Data set: formation energy and band gap of crystals of space group Pma2

The data set covers 6 crystals of space group Pma2. For each of them the formation energy and band gap were calculated in VASP 6.6.1 with PBE, and the results are listed in the table.

| crystal | formation energy (eV/atom) | band gap (eV) |
|---|---|---|
| TaNbCN | −0.8453 | 0.0 |
| LaGaPd2Sb | −0.8613 | 0.0 |
| Ga2Tl2Te3Se | −0.4092 | 0.5 |
| InCuO | −0.4884 | 0.0 |
| RbKNb2O6 | −2.5431 | 1.6 |
| SiGeSn2N4 | −0.1591 | 0.8 |

There is no evident connection between the formation energy and the band gap of the crystals listed here.